For 11 crystals of space group I4/mmm that contain nickel, the density, volume per atom and density of states near the Fermi level were obtained from LDA calculations carried out in VASP 6.6.1, and the results are compiled below. Mean atomic masses were obtained from the formulae rather than from the calculations.

```
crystal   density (g/cm³)  volume per atom (Å³)  DOS within 0.2 eV of the Fermi level (states/eV per atom)  mean atomic mass (u)
LaNi2Sn2              8.3                19.735                                                        0.8                    99
LaNi2Ge2              8.1                16.559                                                        0.8                    80
NiAuSn               12.5                16.556                                                        0.6                   125
NiAgSn                9.6                16.509                                                        0.6                    95
In4Ni3                9.5                15.807                                                        0.5                    91
NiPdSn               10.2                15.370                                                        0.7                    95
Al5Ni2                4.5                13.414                                                        0.3                    36
TaNi3                12.8                11.606                                                        0.4                    89
AlNi2                 7.3                10.911                                                        0.6                    48
Ni8W                 11.4                10.553                                                        1.1                    73
LuNi2B2C              9.0                10.013                                                        0.5                    54
```

The volumes per atom range from 10.013 Å³ for LuNi2B2C to 19.735 Å³ for LaNi2Sn2. A larger volume per atom is generally accompanied by a higher mean atomic mass, although the trend is not strict. An exception is provided by LaNi2Ge2 and NiPdSn: LaNi2Ge2 has the larger volume per atom (16.559 Å³ against 15.370 Å³), yet its mean atomic mass is lower (80 u against 95 u). A similar exception is presented by Al5Ni2 and Ni8W. For Al5Ni2, a larger volume per atom was calculated (13.414 Å³, compared with 10.553 Å³ for Ni8W), but the mean atomic mass obtained for Al5Ni2 (36 u) is lower than that of Ni8W, which amounts to 73 u. LaNi2Ge2 and NiAuSn have nearly the same volume per atom (16.559 Å³ and 16.556 Å³) but clearly different mean atomic masses (80 u and 125 u). The 4 crystals that contain tin show a mean volume per atom of 17.043 Å³, compared with 12.695 Å³ for the remaining ones. Slightly smaller volumes than measured are usually obtained with LDA, and the densities are therefore slightly too high.